## Computed Young's modulus, volume per atom and bulk modulus of selected crystals of space group P-3m1

For 8 crystals of space group P-3m1, the Young's modulus, volume per atom and bulk modulus were calculated with MACE-MPA-0 using MACE 0.3.16, and the results are collected in the table below.

```
crystal   Young's modulus (GPa)  volume per atom (Å³)  bulk modulus (GPa)
Li6NCl3                      57                14.317                  34
CaSi2Ge2                     35                21.184                  56
Nb2CrCN2                    300                10.177                 245
LaYTi2O6                    124                13.554                 147
FeCo3                       132                11.312                 150
Sc3Sb2S                     102                22.847                  67
MgBe2As2                     99                16.267                  81
TaMo3N4                     491                10.204                 421
```

Of the crystals in the table, TaMo3N4 has the highest Young's modulus (491 GPa) and CaSi2Ge2 the lowest Young's modulus (35 GPa). On the whole, the Young's modulus is higher where the bulk modulus is higher.

Compare CaSi2Ge2 with Li6NCl3: CaSi2Ge2 has the higher bulk modulus (56 GPa against 34 GPa) but the lower Young's modulus (35 GPa against 57 GPa). The 3 crystals that contain nitrogen have a mean Young's modulus of 283 GPa, compared with 98 GPa for the others.